Crystals of space group R-3m, calculated volume per atom and formation energy

The table lists volume per atom and formation energy for 14 crystals of space group R-3m, calculated with PBE in GPAW 26.7.0.

| crystal | volume per atom (Å³) | formation energy (eV/atom) |
|---|---|---|
| Al4C | 19.84 | 0.336 |
| AgPt | 16.41 | −0.041 |
| NaInH4 | 11.57 | 0.246 |
| AlCu2Pt | 13.45 | −0.441 |
| TiMo | 16.30 | 0.183 |
| PdPtSi4 | 15.70 | −0.118 |
| LaY | 34.48 | 0.007 |
| BeAu4S6 | 23.75 | −0.049 |
| NbMoN2 | 10.44 | −0.514 |
| NiRuSi4 | 14.36 | −0.319 |
| Cu5Ir | 13.60 | 0.393 |
| Li2Mg4NiPt | 16.34 | −0.365 |
| NaBiSe2 | 27.60 | −0.736 |
| Ti5Co | 16.06 | −0.096 |

In this set, volume per atom does not follow formation energy in any clear way. The volume per atom of LaY, 34.48 Å³, is the largest in the table. That of NbMoN2, 10.44 Å³, is the smallest.